## Point defects in crystals that contain gallium: calculated outward shift of the neighbours, defect formation energy and maximum shift of a host atom

The table below lists the outward shift of the neighbours, defect formation energy and maximum shift of a host atom of 19 point defects in crystals that contain gallium, all calculated with PBEsol in VASP.

```
crystal       crystal structure                                                       defect  mean outward shift of neighbours (Å)  defect formation energy (eV)  max. shift of a host atom (Å)
AlGa2N3                  Cmc2_1            Al-on-Ga antisite (site 2 of 2), cell of 24 atoms                                -0.042                        -1.761                           0.05
AlGaIn2P4                  Pmm2          P vacancy (next to 2 Ga and 2 In), cell of 31 atoms                                -0.182                         2.778                           0.49
Al5GaP6                    P3m1                   Al vacancy (site 3 of 5), cell of 35 atoms                                -0.169                         5.069                           0.19
GaInN2                     P3m1                           N-on-Ga antisite, cell of 36 atoms                                 0.113                         6.090                           0.32
GaIn2As3                  I-4m2                                 Ga vacancy, cell of 29 atoms                                -0.259                         3.218                           0.27
AlGa3As2P2                 P3m1                   Ga vacancy (site 3 of 3), cell of 31 atoms                                -0.163                         3.735                           0.35
Ga3AlN4                    Amm2                   N vacancy (next to 4 Ga), cell of 31 atoms                                -0.074                         3.723                           0.09
GaIn3As3P                   R3m                          As-on-Ga antisite, cell of 32 atoms                                 0.072                         1.492                           0.13
GaAlN2                     P3m1                           N-on-Al antisite, cell of 36 atoms                                 0.082                         9.034                           0.20
Al2Ga5As7                   R3m                   As vacancy (site 2 of 7), cell of 41 atoms                                -0.322                         3.091                           0.42
GaInAs2                     R3m  In-on-As antisite (next to 1 Ga and 3 In), cell of 28 atoms                                 0.101                         2.345                           0.21
Sc2AlGaO6                    R3            Ga-on-Sc antisite (site 1 of 2), cell of 40 atoms                                -0.066                         4.013                           0.11
Al2Ga3InP3N3               P31m          P vacancy (next to 1 Al and 3 Ga), cell of 35 atoms                                -0.105                         1.274                           0.38
Al6GaP7                     R3m             Al-on-P antisite (site 7 of 7), cell of 42 atoms                                 0.157                         4.342                           0.26
Ga3AsP2                    Imm2          Ga vacancy (next to 1 As and 3 P), cell of 29 atoms                                -0.219                         3.998                           0.30
Ga2AsP                      R3m                    P vacancy (site 2 of 2), cell of 31 atoms                                -0.099                         3.086                           0.35
Al2Ga3P4N                   R3m             N-on-Al antisite (next to 4 P), cell of 30 atoms                                -0.257                         3.669                           0.37
Al3GaSb2As2                Amm2            Sb-on-Al antisite (site 2 of 2), cell of 32 atoms                                 0.241                         1.970                           0.32
AlGa2Sb2As                 P3m1         Sb vacancy (next to 3 Al and 1 Ga), cell of 23 atoms                                -0.245                         2.902                           0.81
```

Of all the crystals listed, the N-on-Al antisite in GaAlN2 has the highest defect formation energy (9.034 eV) and the Al-on-Ga antisite in AlGa2N3 the lowest (-1.761 eV). If we set the maximum shift of a host atom against the defect formation energy, no clear pattern emerges for these crystals.

All defects here are neutral. Their energies are given for atoms exchanged with the pure elements.